Listed below are the density, elastic constant C13 and elastic constant C44 of 7 crystals that contain indium, as calculated with PBE+D3(BJ) in CP2K.

| crystal | density (g/cm³) | C13 (GPa) | C44 (GPa) |
|---|---|---|---|
| Na2InSn (P6_3/mmc) | 4.073 | 7.8 | 9.0 |
| AlInSbAs (P3m1) | 4.853 | 26.8 | 21.0 |
| LiInTe2 (I-42d) | 4.885 | 25.3 | 17.6 |
| Al2GaInO6 (R3) | 5.628 | 98.5 | 96.4 |
| InBSbAs (R3m) | 5.751 | 34.9 | 33.2 |
| In3As2N (I-4m2) | 5.887 | 55.8 | 32.2 |
| GaIn2N3 (I-4m2) | 6.553 | 117.7 | 88.6 |

Looking at the density column, the values range from 4.073 g/cm³ for Na2InSn up to 6.553 g/cm³ for GaIn2N3. Crystals with a higher density mostly have a higher elastic constant C13 as well. This does not hold for LiInTe2 and AlInSbAs. The density of LiInTe2 is higher (4.885 g/cm³ against 4.853 g/cm³), but its elastic constant C13 of 25.3 GPa is lower than the 26.8 GPa of AlInSbAs.